**The band gaps of crystals that contain tin**

For 9 crystals that contain tin, the table gives the band gaps as calculated with PW91 in FLEUR. All structures used here had previously been relaxed with PBE. No calculation is needed for the mean atomic mass, which follows from the formula.

| crystal | band gap (eV) | mean atomic mass (u) |
|---|---|---|
| Li2SnF6 (P-31m) | 5.05 | 27.40 |
| Li2MnSn (Heusler) | 0.00 | 46.88 |
| Si3Sn (R3m) | 0.20 | 50.74 |
| Ba2TiSnO6 (P4/mmm) | 1.78 | 53.72 |
| Sr2SnPbO6 (Fm-3m) | 0.00 | 59.71 |
| BaSn2PbO6 (P4/mmm) | 0.70 | 67.79 |
| Ba2SrHf4SnO12 (I4/mmm) | 3.47 | 69.35 |
| CdSnSeS (Pmm2) | 0.43 | 85.54 |
| In2AgSn (P4/mmm) | 0.00 | 114.05 |

The mean atomic mass does not follow the band gap in any clear way here.